We calculated the density of states near the Fermi level, net spin moment per atom and work function of 11 films that contain iron with LDA, running the calculations in CP2K. The table gathers the results. The structures used here were relaxed beforehand with PBEsol, another method.

| crystal | crystal structure | film | DOS within 0.2 eV of the Fermi level (states/eV per atom) | net moment per atom (μB) | work function (eV) |
|---|---|---|---|---|---|
| FeNiB(010) | Ima2 | 10.0 Å | 0.737 | 0.837 | 3.9 |
| Fe5Ge3Sn2(10-10) | – | 7 Å, Sn at the surface | 0.829 | 0.933 | 4.5 |
| Fe4B3(001) | C2/c | 3.7 Å | 0.821 | 1.008 | 4.6 |
| FeSn(10-10) | P6/mmm | 7.5 Å | 0.921 | 1.113 | 4.5 |
| Fe2B(101) | I4/mcm | 8.0 Å | 0.785 | 1.338 | 4.3 |
| Fe3Ge(111) | Cu3Au type | 8.3 Å | 0.716 | 1.702 | 4.6 |
| FeNi(100) | C2/m | 4.1 Å | 1.181 | 1.784 | 4.9 |
| Fe3Ni(111) | Cu3Au type | 6.0 Å | 1.193 | 2.196 | 4.8 |
| FeCo(100) | Cmmm | 4.2 Å | 1.427 | 2.323 | 3.6 |
| Fe2Co(001) | Fmmm | 5.9 Å | 0.970 | 2.440 | 4.6 |
| Fe3Co(010) | Immm | 4.0 Å | 0.967 | 2.530 | 4.6 |

The largest net spin moment per atom belongs to Fe3Co(010) (2.530 μB), the smallest to FeNiB(010) (0.837 μB). Sort the rows by density of states near the Fermi level and the net spin moment per atom mostly climbs along with it, so a higher density of states near the Fermi level usually means a larger net spin moment per atom. The trend breaks for Fe5Ge3Sn2(10-10) and Fe3Ge(111): Fe5Ge3Sn2(10-10) has a higher density of states near the Fermi level (0.829 states/eV per atom, against 0.716 states/eV per atom for Fe3Ge(111)), but the net spin moment per atom of Fe5Ge3Sn2(10-10) is smaller, at 0.933 μB against 1.702 μB. Splitting the table helps here. Crystals that contain cobalt, 3 in all, average 2.431 μB in net spin moment per atom, and the rest average 1.364 μB.